### Listing of volume per atom, maximum zone-centre phonon frequency without LO shift and density of states near the Fermi level for crystals that contain yttrium

We calculate volume per atom, maximum zone-centre phonon frequency without LO shift and density of states near the Fermi level for 8 crystals that contain yttrium with HISS, using the unnamed plane-wave code, and list them below.

```
crystal,structure,volume per atom (Å³),"max. phonon at Γ, no LO shift (cm⁻¹)",DOS within 0.2 eV of the Fermi level (states/eV per atom)
Y3Zn2Ag,P4/mmm,23.454,154.4,0.61
Y3Zn2Cu,P4/mmm,22.556,159.8,0.59
Y3Zn2Au,P4/mmm,23.062,160.0,0.55
Y3Zn2Pd,P4/mmm,22.581,171.3,0.49
Y3ScO,Pm-3m,23.595,295.5,1.07
Y3InO,Pm-3m,21.636,389.7,0.55
Y3AlO,Pm-3m,20.933,420.5,0.53
Y3GaO,Pm-3m,20.527,437.1,0.52
```

Of all entries, Y3ScO has the highest density of states near the Fermi level, 1.07 states/eV per atom, and Y3Zn2Pd the lowest, 0.49 states/eV per atom. Across the table, densities of states near the Fermi level and volumes per atom mostly rise together.

Not every pair follows the rule. The density of states near the Fermi level of Y3InO is higher than that of Y3Zn2Pd, 0.55 states/eV per atom against 0.49 states/eV per atom, yet its volume per atom, 21.636 Å³, is smaller than that of Y3Zn2Pd, 22.581 Å³. Going down the group, the density of states near the Fermi level does not change in one direction: Y3AlO 0.53 states/eV per atom, Y3GaO 0.52 states/eV per atom, Y3InO 0.55 states/eV per atom.